All values below are calculated results, not measurements: mean nearest-neighbour distance and density of 13 crystals of space group I-42m, obtained with HSE06 using VASP.

```json
[
  {"crystal": "Hf3SnO8", "mean nearest-neighbour distance (Å)": 2.0216, "density (g/cm³)": 9.81},
  {"crystal": "ZnCu2GeS4", "mean nearest-neighbour distance (Å)": 2.2704, "density (g/cm³)": 4.34},
  {"crystal": "Cu2AgPSe4", "mean nearest-neighbour distance (Å)": 2.3409, "density (g/cm³)": 5.48},
  {"crystal": "AlAuHg2S4", "mean nearest-neighbour distance (Å)": 2.3749, "density (g/cm³)": 6.70},
  {"crystal": "Li2HgSiSe4", "mean nearest-neighbour distance (Å)": 2.3913, "density (g/cm³)": 4.84},
  {"crystal": "NaAlHg2S4", "mean nearest-neighbour distance (Å)": 2.3917, "density (g/cm³)": 4.94},
  {"crystal": "MgGa2SiAs4", "mean nearest-neighbour distance (Å)": 2.4143, "density (g/cm³)": 4.41},
  {"crystal": "GaAg2BiS4", "mean nearest-neighbour distance (Å)": 2.4145, "density (g/cm³)": 5.21},
  {"crystal": "InCd2CuS4", "mean nearest-neighbour distance (Å)": 2.4266, "density (g/cm³)": 4.67},
  {"crystal": "GaCd2AgSe4", "mean nearest-neighbour distance (Å)": 2.5135, "density (g/cm³)": 5.51},
  {"crystal": "NbCu3Te4", "mean nearest-neighbour distance (Å)": 2.6048, "density (g/cm³)": 6.02},
  {"crystal": "MgIn2SnAs4", "mean nearest-neighbour distance (Å)": 2.6223, "density (g/cm³)": 4.99},
  {"crystal": "In4GeSb2Te", "mean nearest-neighbour distance (Å)": 2.7206, "density (g/cm³)": 5.51}
]
```

Mean nearest-neighbour distance and density show no clear relation in this table. Of all entries, In4GeSb2Te has the largest mean nearest-neighbour distance, at 2.7206 Å. Hf3SnO8 has the smallest, at 2.0216 Å.